Here we look at 17 films with (100) faces. For each one, the table gives the density of states near the Fermi level and work function, calculated with PW91 using SIESTA. The atomic positions and cell shapes come from an earlier relaxation with PBE.

| crystal | crystal structure | film | DOS within 0.2 eV of the Fermi level (states/eV per atom) | work function (eV) |
|---|---|---|---|---|
| Co3Ag(100) | I4/mmm | 7.4 Å | 1.17 | 4.2 |
| Ti2CoNiSi2(100) | Pmn2_1 | 7.3 Å | 1.06 | 4.2 |
| La2AlGa3Ni2(100) | Cmmm | 10.6 Å | 0.96 | 3.5 |
| TiNbSi2(100) | Immm | 5.4 Å | 0.91 | 3.8 |
| BaCoCuAs2(100) | I-4m2 | 8.3 Å | 0.70 | 3.5 |
| ZrTiSi2(100) | Pmn2_1 | 7.5 Å | 0.59 | 3.5 |
| HfTiSi2(100) | – | 7 Å, Hf at the surface | 0.57 | 3.4 |
| TiNbB2(100) | Pmn2_1 | 9.3 Å | 0.54 | 3.7 |
| TiSi(100) | Pnma | 16.3 Å | 0.50 | 2.7 |
| ZrPtGe2(100) | Pmn2_1 | 6.2 Å | 0.49 | 4.2 |
| Zr4TiC5(100) | C2/m | 9.5 Å | 0.47 | 2.9 |
| TaWSi4(100) | C2/m | 16.0 Å | 0.43 | 4.2 |
| Ni2SiGe(100) | P2_1 | 4.7 Å | 0.41 | 4.5 |
| CuAgAu2Sn2(100) | Immm | 4.1 Å | 0.34 | 4.0 |
| Cu2AuSn(100) | Ama2 | 8.9 Å | 0.29 | 4.6 |
| TiVO4(100) | Cmmm | 13.0 Å | 0.26 | 5.7 |
| Na4PdPtAs4(100) | C2/m | 20.4 Å | 0.12 | 2.1 |

The density of states near the Fermi level and the work function show no clear connection in these results. Of all the crystals in the table, Co3Ag(100) has the highest density of states near the Fermi level, at 1.17 states/eV per atom, and Na4PdPtAs4(100) has the lowest density of states near the Fermi level, at 0.12 states/eV per atom. Taking the mean density of states near the Fermi level over the 3 crystals that contain cobalt gives 0.98 states/eV per atom. For the remaining crystals, the mean is 0.49 states/eV per atom.